The table lists the band gap and volume per atom of 11 crystals of space group Pm-3m, calculated with HSE06 in VASP 6.6.1.

```json
[
  {"crystal": "Ca3GeO", "band gap (eV)": 0.5, "volume per atom (Å³)": 21.07},
  {"crystal": "Rb3TeF", "band gap (eV)": 3.0, "volume per atom (Å³)": 34.29},
  {"crystal": "Cs3TeF", "band gap (eV)": 3.0, "volume per atom (Å³)": 40.49},
  {"crystal": "Ta3MoC4", "band gap (eV)": 0.0, "volume per atom (Å³)": 10.79},
  {"crystal": "Ni3PtSi8", "band gap (eV)": 0.0, "volume per atom (Å³)": 13.72},
  {"crystal": "K3TeF", "band gap (eV)": 3.3, "volume per atom (Å³)": 29.61},
  {"crystal": "Mg4TeSe3", "band gap (eV)": 2.0, "volume per atom (Å³)": 21.82},
  {"crystal": "Na3TeF", "band gap (eV)": 3.1, "volume per atom (Å³)": 20.64},
  {"crystal": "Mg4SeO3", "band gap (eV)": 4.7, "volume per atom (Å³)": 12.47},
  {"crystal": "GaIn3As4", "band gap (eV)": 0.0, "volume per atom (Å³)": 21.96},
  {"crystal": "Ca3CdF8", "band gap (eV)": 7.2, "volume per atom (Å³)": 13.62}
]
```

We see no clear trend linking the band gap to the volume per atom in these data. Moving one element down its group, the volume per atom rises at each step: Na3TeF 20.64 Å³, K3TeF 29.61 Å³, Rb3TeF 34.29 Å³, Cs3TeF 40.49 Å³. The mean volume per atom is 29.37 Å³ over the 5 crystals that contain tellurium and 15.61 Å³ over the others.